# Calculated volume per atom, maximum atomic spin moment and band gap of crystals of space group R-3m that contain fluorine

This step of the workflow collects the volume per atom, maximum atomic spin moment and band gap of 11 crystals of space group R-3m that contain fluorine, each calculated with PBEsol using VASP.

```
crystal     volume per atom (Å³)  max. spin moment of an atom (μB)  band gap (eV)
GdOF                       13.57                              6.78          3.426
Zr2HfCrF12                 17.88                              3.95          0.000
NdOF                       14.34                              2.83          0.246
SrMnF6                     12.31                              2.69          2.192
BaMnF6                     13.53                              2.69          2.255
MnTl4SnF12                 17.19                              2.68          2.114
KRuF6                      15.14                              2.07          1.088
VOF                         9.52                              1.93          0.781
TiOF                        9.90                              0.90          0.000
InCuF4                     12.15                              0.15          0.000
GaCuF4                     10.82                              0.10          0.000
```

The volume per atom mostly follows the maximum atomic spin moment, so that a larger maximum atomic spin moment tends to come with a larger volume per atom. One exception is GdOF compared with MnTl4SnF12: its maximum atomic spin moment is larger, 6.78 μB against 2.68 μB, but its volume per atom of 13.57 Å³ is smaller than the 17.19 Å³ of MnTl4SnF12. Compare SrMnF6 and MnTl4SnF12: the maximum atomic spin moment is nearly equal (2.69 μB and 2.68 μB), yet the volume per atom differs clearly (12.31 Å³ and 17.19 Å³). Measured band gaps are usually larger than those calculated with PBEsol.